### Comparison of density of states near the Fermi level, distance to the site's neighbours and change in volume per atom across point defects in crystals that contain silicon

Each row gives the calculated density of states near the Fermi level, distance to the site's neighbours and change in volume per atom for one of 12 point defects in crystals that contain silicon. The calculations used r2SCAN, run in VASP.

| crystal | crystal structure | defect | DOS within 0.4 eV of the Fermi level (states/eV per atom) | mean distance to neighbours (Å) | change in volume (%) |
|---|---|---|---|---|---|
| Si3Sn | Pmma | 25% Ga | 0.061 | 2.5435 | -2.9 |
| Si3C | P-4m2 | 8.33% Sb | 0.122 | 2.4702 | 3.9 |
| MoSi4C5 | P3m1 | As-doped, cell of 40 atoms | 0.161 | 2.3936 | 3.2 |
| NbSi3C4 | P3m1 | V-doped, cell of 32 atoms | 0.194 | 1.9791 | -1.4 |
| PdPt2IrSi4 | Pm | 25% Ge | 0.230 | 2.6319 | 2.3 |
| TiTa3Si8 | C222 | 6.25% As | 0.273 | 2.7299 | 1.3 |
| WSi2 | I4/mmm | 10% Fe | 0.296 | 2.6216 | 0.8 |
| BaPtSi3 | I4mm | Sr-doped, cell of 25 atoms | 0.306 | 3.3415 | -1.2 |
| Mo3Si | Pm-3n | Ge-doped, cell of 32 atoms | 0.463 | 2.7554 | 0.4 |
| YbScSi2 | Amm2 | 25% Ga, +0.75% biaxial strain in the (100) plane | 0.560 | 2.4794 | 1.8 |
| Ti4Si3Ge | Fmmm | Sb-doped, cell of 32 atoms | 0.581 | 2.8760 | 2.7 |
| TiSi | Cmmm | Bi-doped, cell of 32 atoms | 0.587 | 2.9322 | 4.5 |

The distance to the site's neighbours ranges from 1.9791 Å for V-doped NbSi3C4 to 3.3415 Å for Sr-doped BaPtSi3. Crystals with a higher density of states near the Fermi level tend to have a larger distance to the site's neighbours as well.

An exception is YbScSi2 with 25% Ga. With a higher density of states near the Fermi level than TiTa3Si8 with 6.25% As (0.560 states/eV per atom and 0.273 states/eV per atom), it has the smaller distance to the site's neighbours (2.4794 Å and 2.7299 Å). Averaged over the 3 crystals that contain carbon, the distance to the site's neighbours is 2.2810 Å. The remaining crystals average 2.7679 Å.